# Crystals of space group Cm: calculated band gap and effective electron mass

We calculated band gap and effective electron mass for 10 crystals of space group Cm. The method was PBE+D4, and the program was VASP. These calculations start from structures already relaxed with PBE. The mean atomic mass is not a result of the calculations. It follows from the formula.

| crystal | band gap (eV) | mean atomic mass (u) | electron mass (mₑ) |
|---|---|---|---|
| Hg4B3SbO10 | 1.4 | 62.0 | 1.12 |
| Zn4B3SbO10 | 2.3 | 32.0 | 0.94 |
| Cd4B3SbO10 | 1.8 | 42.4 | 0.91 |
| Ca4B3SbO10 | 2.9 | 26.4 | 0.89 |
| Mg4CdO5 | 1.9 | 29.0 | 0.31 |
| Mg3ZnCdO5 | 1.6 | 33.1 | 0.27 |
| Zn6Al3GaO12 | 1.5 | 33.4 | 0.24 |
| Mg2Zn2CdO5 | 1.1 | 37.2 | 0.22 |
| MgZn3CdO5 | 0.7 | 41.3 | 0.15 |
| Zn4CdO5 | 0.3 | 45.4 | 0.07 |

The effective electron mass ranges from 0.07 mₑ for Zn4CdO5 to 1.12 mₑ for Hg4B3SbO10. The band gap and the effective electron mass tend to rise together. One exception involves Mg4CdO5 and Hg4B3SbO10. Of the two, Mg4CdO5 has the larger band gap, 1.9 eV to 1.4 eV. Its effective electron mass, at 0.31 mₑ, is smaller than the 1.12 mₑ of Hg4B3SbO10. For the 4 crystals that contain boron, the mean effective electron mass is 0.97 mₑ. For the rest it is 0.21 mₑ.